Here we collect the density and density of states near the Fermi level of 9 crystals that contain phosphorus. Every value was calculated with PBE+D3(BJ), using VASP 6.6.1.

```
crystal           density (g/cm³)  DOS within 0.2 eV of the Fermi level (states/eV per atom)
VInP2Cl2 (P-6m2)              3.8                                                      0.746
CdGeP2 (R3m)                  4.5                                                      0.256
P5I2 (R-3m)                   4.6                                                      0.333
NbAlP2I2 (P2/m)               5.1                                                      0.469
PTeBr (P-6m2)                 5.6                                                      0.599
NbSbP2I2 (P-6m2)              6.3                                                      0.668
MoPI (P6_3mc)                 7.1                                                      0.255
CaHg2P2 (I4/mmm)              7.5                                                      0.407
In2W2PC (Amm2)               10.6                                                      0.534
```

No crystal here goes above the density of In2W2PC, which is 10.6 g/cm³, or below that of VInP2Cl2, which is 3.8 g/cm³. For these crystals, the density of states near the Fermi level and the density appear to vary independently of each other.